The table lists the lattice parameter a, minimum direct gap and density of 11 crystals of space group Fm-3m that contain oxygen, calculated with r2SCAN in VASP.

```
crystal    a (Å)  minimum direct gap (eV)  density (g/cm³)
Sr2NbInO6   8.18                    4.175            5.806
BaCaZr2O6   8.33                    3.793            5.247
TaAlPb2O6   7.85                    3.216            9.864
ZnWPb2O6    8.01                    3.182            9.817
BaCaTi2O6   7.87                    2.254            5.038
Sr2VInO6    7.97                    2.048            5.726
Mg2HfTiO6   7.85                    1.922            5.100
LiRePb2O6   7.93                    1.705            9.383
Ba2ZnTeO6   8.15                    1.532            6.924
KZr2BiO6    8.27                    1.246            6.172
TaPb2BiO6   8.51                    1.176            9.695
```

Sorting by minimum direct gap leaves the lattice parameter a without a recognizable pattern.